# Computed effective electron mass and band gap of crystals that contain sodium

For 17 crystals that contain sodium, I calculated the effective electron mass and band gap with PBEsol, using FLEUR. The values are collected below. These values refer to structures relaxed beforehand with r2SCAN.

| crystal | structure | electron mass (mₑ) | band gap (eV) |
|---|---|---|---|
| Na3Sb | P6_3/mmc | 0.06 | 0.4 |
| NaSrAs | half-Heusler | 0.17 | 1.2 |
| NaLi2P | Heusler | 0.31 | 1.3 |
| NaLi2Lu3Rh3Sb3 | Imm2 | 0.43 | 0.3 |
| NaCuI2 | R-3m | 0.39 | 1.4 |
| NaSrSb | half-Heusler | 0.17 | 1.5 |
| NaLi2LaSb2 | P-3m1 | 0.37 | 0.3 |
| NaTlO2 | R-3m | 0.23 | 0.7 |
| NaSrP | half-Heusler | 0.21 | 1.5 |
| NaIrS2 | P-3m1 | 0.37 | 1.0 |
| NaBr | rock salt | 0.31 | 4.1 |
| NaCuCl2 | R-3m | 0.33 | 1.4 |
| NaLi2As | Heusler | 0.29 | 1.1 |
| NaCuBr2 | R-3m | 0.24 | 1.1 |
| NaLi2LaP2 | P-3m1 | 0.44 | 0.7 |
| NaAgCl2 | P4/mmm | 0.30 | 1.2 |
| NaNbO3 | R3m | 0.75 | 2.4 |

For NaCuCl2 1.4 eV, NaCuBr2 1.1 eV, NaCuI2 1.4 eV, with one element exchanged down the periodic table, the band gap is not monotonic. Comparing the effective electron mass with the band gap across the table, no consistent relation emerges. The 4 crystals that contain antimony have a mean band gap of 0.6 eV, against 1.5 eV for the others.

Some of the crystals considered exist only on paper, and calculations of this type do not indicate which of them can be made.